**Young's modulus, volume per atom and Debye temperature for a set of crystals that contain antimony**

Listed below are the Young's modulus, volume per atom and Debye temperature of 15 crystals that contain antimony. All values were obtained from calculations with PBE in GPAW.

```
crystal	structure	Young's modulus (GPa)	volume per atom (Å³)	elastic Debye temperature (K)
AlGaSbAs	P3m1	82.8	26.68	298.0
PbSbAsO6	P312	122.5	14.21	370.1
Na4Ag2SbAs	Amm2	36.8	25.18	211.1
TaRuSb	half-Heusler	187.1	19.68	308.1
CaSb2O6	Fm-3m	256.1	13.44	619.8
VRuSb	half-Heusler	132.0	18.34	307.7
Al3SbAs2	P3m1	88.2	25.68	341.0
Al4SbP3	Amm2	102.8	22.99	435.5
Al2SbP	P3m1	87.9	25.18	361.0
Na4VSbAs4	I222	24.9	27.65	183.2
AlInSbP	P3m1	71.2	27.81	276.0
InAlSb2	R3m	61.0	32.92	230.2
Al2SbP	P-4m2	91.2	25.14	368.4
Al2InSbAs2	I-4m2	78.2	27.56	290.1
B3SbP2	Imm2	292.4	13.63	738.2
```

As a rule, the crystals with the higher Debye temperature are also those with the higher Young's modulus. An exception is found in Al4SbP3 and TaRuSb: Al4SbP3 has the higher Debye temperature of the two (435.5 K against 308.1 K), yet its Young's modulus is lower than that of TaRuSb (102.8 GPa against 187.1 GPa). B3SbP2 is found to have the highest Debye temperature in the table (738.2 K), while Na4VSbAs4 has the lowest (183.2 K).